The table holds calculated band gap, ionisation energy and electron affinity. It covers 11 films that contain germanium. The calculations used PBE0@PBE in GPAW. The geometries come from an earlier relaxation with PBEsol.

```
crystal        crystal structure              film  band gap (eV)  ionisation energy (eV)  electron affinity (eV)
Ca4SiGe(101)              P4/mmm            12.3 Å           1.85                    3.44                    1.59
SiGe(100)                  I-4m2   5.9 Å, H-capped           2.78                    5.41                    2.63
MgGeO3(001)                 C2/c            10.2 Å           5.18                    8.09                    2.92
Si2Ge(110)                  C2/m  11.1 Å, H-capped           2.43                    5.46                    3.03
Si2Ge3Sn(010)               Imm2  18.2 Å, H-capped           1.74                    4.81                    3.06
SiGeN2O(100)                P2_1             9.6 Å           5.06                    8.14                    3.08
Al2Ge2O7(001)               C2/c             9.1 Å           6.14                    9.75                    3.61
Al4GeO8(001)                C2/m             7.6 Å           4.40                    8.34                    3.94
SiGeO4(010)                 Cmmm             9.2 Å           4.69                    9.28                    4.59
GeO2(0001)                P3_121             7.6 Å           5.34                   10.01                    4.67
In2Ge2O7(110)               C2/m             5.2 Å           4.11                    9.23                    5.11
```

There is a positive tendency. Where the band gap is larger, the ionisation energy is mostly higher too. Compare MgGeO3(001) and In2Ge2O7(110). The band gap of MgGeO3(001) is larger: 5.18 eV against 4.11 eV. But its ionisation energy is lower: 8.09 eV against 9.23 eV. The mean band gap is 4.99 eV for the 7 crystals that contain oxygen, and 2.20 eV for the rest.